### Table of change in volume per atom and distance to the site's neighbours for point defects in crystals that contain titanium

Listed below are 17 point defects in crystals that contain titanium with their change in volume per atom and distance to the site's neighbours, as calculated with SevenNet-l3i5 in SevenNet.

```
crystal     crystal structure                                                              defect  change in volume (%)  mean distance to neighbours (Å)
TiSiO4                     C2                                          Al-doped, cell of 36 atoms                   1.7                           1.7485
Ti8C5                    R-3m                                          Se-doped, cell of 26 atoms                   6.6                           2.4724
TiNbIr2O8                Cmmm                                           F-doped, cell of 24 atoms                   0.9                           2.1154
Ti3Al                P6_3/mmc                                          In-doped, cell of 24 atoms                   1.5                           2.9306
Ti2Ta2NbC5                R3m                                                              25% Hf                   1.1                           2.2835
Ti4AlN3              P6_3/mmc                                                             16.7% S                   5.5                           2.4444
Ti5Se4                   I4/m                                           S-doped, cell of 27 atoms                  −0.8                           2.5080
Ti2BrNF2                 Pmmm                                                            16.7% Te                   0.6                           2.7528
SrTiO3                 I4/mcm                                          Sn-doped, cell of 40 atoms                   1.5                           2.0539
Ti5CN4                   R-3m                                                              20% Zr                   5.4                           2.2494
ZrHfTiN3                 P3m1  Mo-doped, +3% biaxial strain in the (0001) plane, cell of 24 atoms                   0.1                           2.2361
TiNb2Mo5                   Cm                     20% Ta, −2.4% biaxial strain in the (001) plane                   1.6                           2.9679
CaTiGeO5                 C2/c                                          Pb-doped, cell of 32 atoms                   3.6                           2.0464
TiSi                     Pnma                                                            6.25% Sb                   2.2                           2.6936
Na2TiMoO6                  R3                                          Bi-doped, cell of 40 atoms                   4.1                           2.2339
TiO2                   rutile                                                            12.5% In                   3.2                           2.1475
Ti2N                   rutile                                                             12.5% V                  −1.8                           2.0293
```

No crystal in the table exceeded Se-doped Ti8C5 in change in volume per atom, which came to 6.6 %, and none fell below Ti2N with 12.5% V, at −1.8 %. No clear relation between the distance to the site's neighbours and the change in volume per atom appeared in this table.